Crystals of three elements: refractive index at 193 nm and reflectance at 589 nm

The values below are calculated with LAK in VASP and cover the refractive index at 193 nm and reflectance at 589 nm of 8 crystals of three elements. The calculations start from structures relaxed with r2SCAN.

\begin{tabular}{lrrr}
\hline
crystal & structure & refractive index at 193 nm & reflectance at 589 nm (\%) \\
\hline
Ag3Au3Sn2 & Pmm2 & 1.10 & 73.71 \\
Ti3NbAl12 & Im-3m & 1.52 & 43.73 \\
Ta3NbAl12 & Im-3m & 1.85 & 66.06 \\
Fe2CoSi & F-43m & 2.12 & 58.38 \\
Fe2CoGe & F-43m & 2.13 & 57.88 \\
Al3Ga5C6 & Pm & 2.40 & 25.66 \\
ZrHf2N2 & R3m & 2.44 & 47.69 \\
Ti3Bi4O12 & I4/mmm & 2.60 & 21.07 \\
\hline
\end{tabular}

Ti3Bi4O12 has the highest refractive index at 193 nm in the table (2.60), and Ag3Au3Sn2 has the lowest refractive index at 193 nm (1.10). Crystals with a higher reflectance at 589 nm tend to have a lower refractive index at 193 nm, although the trend is not strict. Fe2CoSi departs from this trend: its reflectance at 589 nm is higher than that of Ti3NbAl12 (58.38 % against 43.73 %), yet its refractive index at 193 nm is higher (2.12 against 1.52).